Calculations with CHGNet 0.3.0 in the chgnet package give the Poisson's ratio and lattice parameter a of the 14 crystals with the rock-salt structure collected in the table. The mean atomic mass is not a result of the calculations. It follows directly from the chemical formula.

\begin{tabular}{lrrr}
\hline
crystal & Poisson's ratio & a (Å) & mean atomic mass (u) \\
\hline
NaH & 0.3433 & 4.826 & 12 \\
GeSe & 0.3484 & 5.666 & 76 \\
GeC & 0.3550 & 4.351 & 42 \\
TiN & 0.3667 & 4.248 & 31 \\
YBi & 0.3750 & 6.348 & 149 \\
LaS & 0.3938 & 5.877 & 85 \\
ZrN & 0.3983 & 4.615 & 53 \\
YAs & 0.3984 & 5.829 & 82 \\
LaP & 0.4012 & 6.011 & 85 \\
YSb & 0.4032 & 6.216 & 105 \\
HfN & 0.4145 & 4.532 & 96 \\
LaBi & 0.4246 & 6.627 & 174 \\
GeTe & 0.4486 & 6.012 & 100 \\
SnSe & 0.4710 & 6.061 & 99 \\
\hline
\end{tabular}

As a rule, though not always, the crystals whose mean atomic mass is higher are also those whose Poisson's ratio is higher. An exception is YBi: its mean atomic mass is higher than that of LaP (149 u against 85 u), yet its Poisson's ratio is lower (0.3750 against 0.4012). Looking down the column for Poisson's ratio, we find the highest value for SnSe (0.4710) and the lowest for NaH (0.3433). Along YAs 0.3984, YSb 0.4032, YBi 0.3750, where one element moves down its group while the rest stay the same, the Poisson's ratio follows no consistent direction.